Crystals of space group P3m1: computed shear modulus, mean nearest-neighbour distance, elastic constant C12 and elastic constant C13

MACE-MPA-0 calculations with MACE 0.3.16 were performed for 15 crystals of space group P3m1, and the resulting shear modulus, mean nearest-neighbour distance, elastic constant C12 and elastic constant C13 are given in the table.

```json
[
  {"crystal": "Mn3Co5", "shear modulus (GPa)": 80.6, "mean nearest-neighbour distance (Å)": 2.427, "C12 (GPa)": 154, "C13 (GPa)": 89},
  {"crystal": "Co3PdPt2", "shear modulus (GPa)": 84.3, "mean nearest-neighbour distance (Å)": 2.576, "C12 (GPa)": 157, "C13 (GPa)": 134},
  {"crystal": "Ga3SbAs2", "shear modulus (GPa)": 26.4, "mean nearest-neighbour distance (Å)": 2.516, "C12 (GPa)": 33, "C13 (GPa)": 27},
  {"crystal": "ZrHfSnO6", "shear modulus (GPa)": 94.3, "mean nearest-neighbour distance (Å)": 2.206, "C12 (GPa)": 156, "C13 (GPa)": 208},
  {"crystal": "TiNbVN3", "shear modulus (GPa)": 123.8, "mean nearest-neighbour distance (Å)": 2.094, "C12 (GPa)": 162, "C13 (GPa)": 213},
  {"crystal": "Si5SnPbC5", "shear modulus (GPa)": 38.0, "mean nearest-neighbour distance (Å)": 1.998, "C12 (GPa)": 85, "C13 (GPa)": 22},
  {"crystal": "Mg3Te2Se", "shear modulus (GPa)": 13.7, "mean nearest-neighbour distance (Å)": 2.705, "C12 (GPa)": 31, "C13 (GPa)": 27},
  {"crystal": "MgCdO2", "shear modulus (GPa)": 30.2, "mean nearest-neighbour distance (Å)": 2.046, "C12 (GPa)": 66, "C13 (GPa)": 68},
  {"crystal": "Ti2NbCN2", "shear modulus (GPa)": 161.7, "mean nearest-neighbour distance (Å)": 2.130, "C12 (GPa)": 170, "C13 (GPa)": 192},
  {"crystal": "Zn3Te2Se", "shear modulus (GPa)": 21.2, "mean nearest-neighbour distance (Å)": 2.586, "C12 (GPa)": 34, "C13 (GPa)": 27},
  {"crystal": "VCrWN3", "shear modulus (GPa)": 127.0, "mean nearest-neighbour distance (Å)": 2.069, "C12 (GPa)": 223, "C13 (GPa)": 179},
  {"crystal": "TaNb4CN4", "shear modulus (GPa)": 139.0, "mean nearest-neighbour distance (Å)": 2.228, "C12 (GPa)": 261, "C13 (GPa)": 218},
  {"crystal": "GaB2P3", "shear modulus (GPa)": 46.2, "mean nearest-neighbour distance (Å)": 2.056, "C12 (GPa)": 63, "C13 (GPa)": 74},
  {"crystal": "Co2NiRu", "shear modulus (GPa)": 103.6, "mean nearest-neighbour distance (Å)": 2.489, "C12 (GPa)": 167, "C13 (GPa)": 103},
  {"crystal": "Si7C5", "shear modulus (GPa)": 92.1, "mean nearest-neighbour distance (Å)": 1.859, "C12 (GPa)": 74, "C13 (GPa)": 62}
]
```

Crystals with a higher shear modulus tend to show a higher elastic constant C12 as well. This tendency is not followed by Si7C5 and Mn3Co5. Although the shear modulus of Si7C5 is higher (92.1 GPa against 80.6 GPa), its elastic constant C12 of 74 GPa is lower than the 154 GPa of Mn3Co5. For the 4 crystals that contain nitrogen, the shear modulus averages 137.9 GPa, against 57.3 GPa for all other entries. The highest shear modulus is found for Ti2NbCN2 (161.7 GPa), the lowest for Mg3Te2Se (13.7 GPa).